## Crystals that contain magnesium, calculated band gaps

Calculated values (HSE06, VASP) of the band gaps are tabulated for 12 crystals that contain magnesium. Prior to these calculations, all structures had been relaxed with r2SCAN. Unlike the other columns, the mean atomic mass is fixed by the formula.

| crystal | structure | mean atomic mass (u) | band gap (eV) |
|---|---|---|---|
| MgCdHg2SeS3 | Pm | 89.13 | 1.2 |
| SrMg2Bi2 | P-3m1 | 110.84 | 1.0 |
| CaMg2Sb2 | P-3m1 | 66.44 | 1.4 |
| MgCd2Se2S | P3m1 | 73.19 | 1.1 |
| BaMg2P2 | P-3m1 | 49.58 | 1.8 |
| MgV2O6 | C2/m | 24.69 | 4.1 |
| Mg3CdSe4 | P-43m | 62.65 | 3.0 |
| MgAg2GeSe4 | I-42m | 78.57 | 1.2 |
| KYMgH6 | P3m1 | 17.60 | 2.8 |
| Ca2MgSe3 | P-3m1 | 56.90 | 3.2 |
| MgTe2 | R-3m | 93.17 | 0.0 |
| MgCdSnS3 | P3m1 | 58.60 | 1.2 |

The band gap ranges from 0.0 eV for MgTe2 to 4.1 eV for MgV2O6. A larger band gap tends to go with a lower mean atomic mass, though not in every case. An exception is MgCdHg2SeS3: its band gap is larger than that of MgCd2Se2S (1.2 eV against 1.1 eV), yet its mean atomic mass is higher (89.13 u against 73.19 u).